**Density and Debye temperature of crystals that contain cadmium**

For this exercise we take 11 crystals that contain cadmium and tabulate their density and Debye temperature, values that were calculated with PBEsol using VASP. The mean atomic mass is simply obtained from the formula of each crystal, not from the calculations.

| crystal | structure | density (g/cm³) | elastic Debye temperature (K) | mean atomic mass (u) |
|---|---|---|---|---|
| Cd4Te3S | Pmm2 | 5.677 | 170.91 | 108.1 |
| MgCd2Te2S | I-4m2 | 4.863 | 178.91 | 89.4 |
| ZnCd3Te2Se2 | Cmm2 | 5.736 | 183.35 | 102.0 |
| Cd3Te2Se | P-3m1 | 7.302 | 208.71 | 111.9 |
| CdPb2S3 | P-3m1 | 7.310 | 221.55 | 103.8 |
| ZnBeCdTe3 | Cc | 5.697 | 222.50 | 94.9 |
| CdHgS2 | P4/mmm | 7.795 | 236.06 | 94.3 |
| Zn3CdTeS3 | P3m1 | 4.869 | 268.24 | 66.5 |
| ScInCdO4 | R3m | 5.816 | 350.41 | 48.0 |
| CdCO3 | R-3c | 4.984 | 393.27 | 34.5 |
| ZnCdSi2O6 | R3 | 5.585 | 519.54 | 33.0 |

Broadly speaking, the crystals with a higher mean atomic mass are those with a lower Debye temperature, though the link is a tendency rather than a rule. A case that runs against it is CdPb2S3, whose mean atomic mass of 103.8 u exceeds the 89.4 u of MgCd2Te2S, while its Debye temperature of 221.55 K is higher than the value for MgCd2Te2S, 178.91 K. These results say nothing about whether each crystal can be made in practice, and a few of them exist so far only on paper.